# Calculated elastic constant C13, Young's modulus, density and elastic constant C33 for crystals of two elements

This brief covers 7 crystals of two elements. The elastic constant C13, Young's modulus, density and elastic constant C33 in the table come from my SevenNet-l3i5+D3(BJ) calculations in SevenNet.

```
crystal          C13 (GPa)  Young's modulus (GPa)  density (g/cm³)  C33 (GPa)
Bi8Se9 (R-3m)        29.42                     40             8.05      42.28
Bi2Te3 (R-3m)        28.43                     42             7.93      45.16
CdTe (wurtzite)      29.99                     28             5.72      66.61
GaAs (wurtzite)      37.21                     71             5.25     124.09
CdS (P6_3mc)         45.42                     35             4.75      85.94
ZnS (P6_3mc)         47.66                     78             4.15     135.15
PCl3 (P6_3)           5.01                      7             1.89       6.13
```

The highest Young's modulus in the table belongs to ZnS, at 78 GPa, and the lowest to PCl3, at 7 GPa. Where the Young's modulus is higher, the elastic constant C33 is usually higher too. Compare Bi8Se9 with CdTe: Bi8Se9 has the higher Young's modulus (40 GPa versus 28 GPa), but an elastic constant C33 (42.28 GPa) that is lower than that of CdTe (66.61 GPa).